Computed band gap, density and volume per atom of crystals that contain caesium

Each row holds one of 8 crystals that contain caesium. The columns give the band gap, density and volume per atom, calculated with PBE in VASP 6.6.1. Volumes calculated with PBE tend to be slightly larger than measured ones. The densities come out slightly too low as a result.

| crystal | structure | band gap (eV) | density (g/cm³) | volume per atom (Å³) |
|---|---|---|---|---|
| Cs2LuTa2O8 | P4/mmm | 0.000 | 6.71 | 17.7 |
| Cs4NbTlBr12 | R-3m | 0.649 | 4.05 | 40.7 |
| CsZn2 | cubic Laves | 0.000 | 4.62 | 31.6 |
| Cs2NaScF6 | P4/mmm | 4.900 | 4.02 | 18.5 |
| Cs2TlBiBr6 | P4/mmm | 0.000 | 4.35 | 44.2 |
| CsBr | rock salt | 4.259 | 3.50 | 50.5 |
| Cs12Bi3Sb | Pm-3m | 0.282 | 4.57 | 53.2 |
| Cs2NaYF6 | Fm-3m | 6.887 | 4.21 | 19.4 |

- Among these crystals, the density is highest for Cs2LuTa2O8 (6.71 g/cm³). It is lowest for CsBr (3.50 g/cm³).
- The density mostly falls as the band gap rises. Crystals with a larger band gap usually show a lower density.
- Cs2NaYF6 and CsBr form an exception. The band gap of Cs2NaYF6 is 6.887 eV, against 4.259 eV for CsBr. The density of Cs2NaYF6 is 4.21 g/cm³, which is higher than the 3.50 g/cm³ of CsBr.